# Mean nearest-neighbour distance and minimum optical phonon frequency of crystals of space group Pmm2

With PBE in CP2K, the mean nearest-neighbour distance and minimum optical phonon frequency were calculated for 16 crystals of space group Pmm2. The table collects the results. Mean atomic masses are derived from the formulas and do not come from the calculations.

| crystal | mean nearest-neighbour distance (Å) | min. optical phonon at Γ (cm⁻¹) | mean atomic mass (u) |
|---|---|---|---|
| TaNb3N4 | 2.23 | 170.8 | 64.5 |
| ZnCdSeS | 2.47 | −91.0 | 72.2 |
| Ba2ScTaO6 | 2.17 | −110.0 | 59.7 |
| ZnPbSbP | 2.57 | −78.5 | 106.3 |
| SnPbSe2 | 2.98 | −38.1 | 121.0 |
| CsAlTeS | 2.68 | 35.2 | 79.9 |
| ZrTiPb2O6 | 2.05 | 45.0 | 64.9 |
| AlInBiAs | 2.66 | 46.5 | 106.4 |
| ZnSnSbP | 2.55 | −70.4 | 84.2 |
| AlGaSbP | 2.50 | 91.0 | 62.4 |
| Zr2HfNbS8 | 2.53 | −103.0 | 59.2 |
| MoGeSnC | 2.19 | 20.5 | 74.8 |
| AlBiAsP | 2.53 | 61.9 | 85.5 |
| YCuSO | 2.20 | 71.0 | 50.1 |
| Al2GaInSb4 | 2.72 | −93.6 | 90.7 |
| CdHgTeS | 2.71 | 16.1 | 118.2 |

Of all entries, TaNb3N4 has the highest minimum optical phonon frequency (170.8 cm⁻¹) and Ba2ScTaO6 the lowest (−110.0 cm⁻¹). Sorting the entries by mean nearest-neighbour distance does not put them in any recognisable order of minimum optical phonon frequency. For AlGaSbP the mean nearest-neighbour distance is 2.50 Å, for Zr2HfNbS8 it is 2.53 Å, almost the same. The minimum optical phonon frequency differs clearly, with 91.0 cm⁻¹ for AlGaSbP and −103.0 cm⁻¹ for Zr2HfNbS8.

In the phonon table, negative frequencies stand for imaginary ones. An imaginary frequency means the structure is not stable in this form.